## Crystals that contain oxygen, computed densities of states near the Fermi level

Calculations with PBEsol+U in VASP gave densities of states near the Fermi level for 14 crystals that contain oxygen. The results are listed below. The crystal structures were relaxed beforehand with PBE, a different method. No calculation is needed for the mean atomic mass. The formula gives it.

| crystal | structure | mean atomic mass (u) | DOS within 0.2 eV of the Fermi level (states/eV per atom) |
|---|---|---|---|
| In2O | Pn-3m | 81.9 | 0.558 |
| Eu3CdO4 | Pm-3m | 79.0 | 0.345 |
| SrEu3O4 | Pm-3m | 75.9 | 0.047 |
| Eu3CoO4 | Pm-3m | 72.4 | 1.097 |
| Ag2ReMoO6 | R-3 | 59.4 | 0.285 |
| BaSrHfNbO6 | Pmmm | 59.2 | 0.272 |
| MgCd2SnO4 | P3m1 | 54.0 | 0.078 |
| Fe2SnPbO6 | P4/mmm | 53.4 | 0.340 |
| InCuO2 | P3m1 | 52.6 | 0.370 |
| Sc2SnPbO6 | P4/mmm | 51.2 | 0.737 |
| Cu2ReMoO6 | R-3 | 50.5 | 0.537 |
| V3IrO6 | R3m | 44.1 | 0.502 |
| YFeO3 | cubic perovskite | 38.5 | 0.157 |
| V3CrO6 | R3m | 30.1 | 0.501 |

The density of states near the Fermi level is highest for Eu3CoO4 (1.097 states/eV per atom) and lowest for SrEu3O4 (0.047 states/eV per atom). The mean atomic mass and the density of states near the Fermi level show no clear relation in this table.